Calculated mean nearest-neighbour distance and minimum direct gap for films with (100) faces that contain phosphorus

This page collects calculated mean nearest-neighbour distance and minimum direct gap for 13 films with (100) faces that contain phosphorus. The calculations used PBEsol in VASP.

| crystal | crystal structure | film | mean nearest-neighbour distance (Å) | minimum direct gap (eV) |
|---|---|---|---|---|
| In5SbAs2P2(100) | I-4m2 | 4.3 Å | 2.555 | 1.08 |
| Al3In2AsP4(100) | Imm2 | 6.0 Å | 2.398 | 0.77 |
| Sb2PClO(100) | P4/nmm | 7.8 Å | 2.395 | 0.63 |
| Al3Ga2As3P2(100) | Imm2 | 7.9 Å | 2.388 | 1.43 |
| Ga2InAs2P(100) | Imm2 | 4.0 Å | 2.385 | 1.41 |
| AlInP2(100) | Pmn2_1 | 6.0 Å | 2.384 | 1.42 |
| Al3In2P5(100) | Imm2 | 8.0 Å | 2.379 | 1.36 |
| Al3Ga2As4P(100) | I-4m2 | 4.0 Å | 2.372 | 1.84 |
| Al2Ga2InP5(100) | I-4m2 | 3.9 Å | 2.312 | 1.70 |
| Ga3AsP2(100) | I-4m2 | 3.9 Å | 2.304 | 1.69 |
| Al2BAsP2(100) | Imm2 | 7.3 Å | 2.102 | 0.88 |
| YPO4(100) | – | 10 Å, O at the surface | 1.669 | 5.16 |
| NbPO5(100) | P4/nmm | 9.7 Å | 1.606 | 2.50 |

The largest mean nearest-neighbour distance in the table belongs to In5SbAs2P2(100), at 2.555 Å. The smallest belongs to NbPO5(100), at 1.606 Å. In this table, the mean nearest-neighbour distance tends to drop as the minimum direct gap rises. Compare Al3Ga2As3P2(100) (minimum direct gap 1.43 eV, mean nearest-neighbour distance 2.388 Å) with Al2BAsP2(100) (minimum direct gap 0.88 eV, mean nearest-neighbour distance 2.102 Å). Here the crystal with the larger minimum direct gap has the larger mean nearest-neighbour distance.